Calculated bulk modulus, elastic constant C44 and band gap of crystals of three elements

Calculated values of the bulk modulus, elastic constant C44 and band gap follow for 17 crystals of three elements. The method is PBE+D3(BJ), and the program is CP2K 2026.2.

```
crystal,structure,bulk modulus (GPa),C44 (GPa),band gap (eV)
MgGeO3,R-3,163,80.7,3.5
GeSn4C3,P-43m,89,74.1,0.0
MgSnO3,R-3,139,69.3,2.4
KBiO3,cubic perovskite,84,48.3,0.0
LiInAg2,Heusler,74,43.9,0.0
Zn3TeSe2,P-3m1,73,38.7,0.0
Cd3TeSe2,P-3m1,62,35.3,0.0
Ca2LiTl,Heusler,30,32.2,0.0
BiSbSe3,R3m,41,31.6,0.0
MgAuSn,half-Heusler,74,22.0,0.0
Mg2SeS,R3m,51,14.3,2.5
Sr3BiAs,Pm-3m,30,13.5,0.0
LiAlSe2,R3m,40,12.1,0.8
GeSeS,P3m1,40,11.6,0.0
RbPb2I5,I4/mcm,17,10.3,1.9
CsRbCl2,P4/mmm,18,8.3,4.9
Cd2PCl,R3m,34,4.6,0.0
```

Crystals with a higher bulk modulus mostly have a higher elastic constant C44 as well. Compare Mg2SeS with Ca2LiTl: the bulk modulus is 51 GPa and 30 GPa, so Mg2SeS has the higher bulk modulus. The elastic constant C44 of Mg2SeS (14.3 GPa) is nevertheless lower than that of Ca2LiTl (32.2 GPa).